**Calculated density, formation energy and volume per atom for a set of crystals of space group Cmmm**

Here are the calculated density, formation energy and volume per atom for 11 crystals of space group Cmmm, obtained with PBE in VASP.

| crystal | density (g/cm³) | formation energy (eV/atom) | volume per atom (Å³) |
|---|---|---|---|
| Hf3GeO8 | 8.5 | -3.0134 | 12.0 |
| TaWO4 | 10.2 | -2.1880 | 11.7 |
| Sr2I2O | 4.6 | -2.0152 | 31.8 |
| Ru3PbO8 | 7.5 | -0.9718 | 11.7 |
| ZrCr3N4 | 6.4 | -0.7276 | 9.9 |
| Al4NiCuIr2 | 9.6 | -0.6878 | 13.2 |
| NbMoSi4 | 5.9 | -0.4660 | 14.2 |
| TiTa2NbRu4 | 12.0 | -0.3931 | 15.6 |
| Pb4Te3S | 8.3 | -0.2293 | 31.3 |
| Fe5Pt2Ru | 12.2 | -0.0199 | 13.1 |
| ZnCuH4 | 4.1 | 0.3142 | 9.0 |

Of the crystals in the table, Fe5Pt2Ru has the highest density, 12.2 g/cm³, and ZnCuH4 the lowest density, 4.1 g/cm³. I see no clear link between the density and the volume per atom here. For reference, the density in g/cm³ is 1.6605 times the mean atomic mass in u over the volume per atom in Å³. For the 3 crystals that contain ruthenium, the density averages 10.6 g/cm³. The remaining crystals average 7.2 g/cm³.